What follows is a table of defect formation energy and density of states near the Fermi level for 10 point defects in crystals that contain selenium, computed with GPAW at the r2SCAN+D3(BJ) level.

```
crystal    crystal structure                                              defect  defect formation energy (eV)  DOS within 0.4 eV of the Fermi level (states/eV per atom)
NbWSe4                 P-6m2                  Nb-on-W antisite, cell of 24 atoms                        -1.109                                                       0.54
Ta2Se                 P4/nmm                        Se vacancy, cell of 23 atoms                         1.294                                                       0.52
NbW2MoSe8              P-6m2                  Mo-on-W antisite, cell of 36 atoms                        -0.416                                                       0.23
PtSnSe3S                P3m1                    H interstitial, cell of 25 atoms                         0.595                                                       0.27
NbWSe3S                 P3m1                        Nb vacancy, cell of 23 atoms                         5.035                                                       0.28
PtSnSe4                P-3m1  Sn-on-Se antisite (next to 3 Pt), cell of 24 atoms                         0.765                                                       0.26
PtSeS                  P-3m1                  Se-on-S antisite, cell of 24 atoms                         0.065                                                       0.13
Pt2Se3S                 P3m1                    H interstitial, cell of 25 atoms                         0.681                                                       0.18
NbW3SeS7                P3m1     S-on-W antisite (site 2 of 3), cell of 36 atoms                         5.768                                                       0.25
Sn2TeSe2S                 Pm                         S vacancy, cell of 23 atoms                         1.803                                                       0.28
```

Of all entries, the Nb-on-W antisite in NbWSe4 has the highest density of states near the Fermi level, at 0.54 states/eV per atom, while the Se-on-S antisite in PtSeS has the lowest density of states near the Fermi level, at 0.13 states/eV per atom. In this table, the density of states near the Fermi level and the defect formation energy show no clear relation to each other. Averaged over the 6 crystals that contain sulfur, the density of states near the Fermi level is 0.23 states/eV per atom. For the remaining crystals the mean is 0.39 states/eV per atom. Only neutral defects are included, and their energies are stated for atoms exchanged with the pure elements.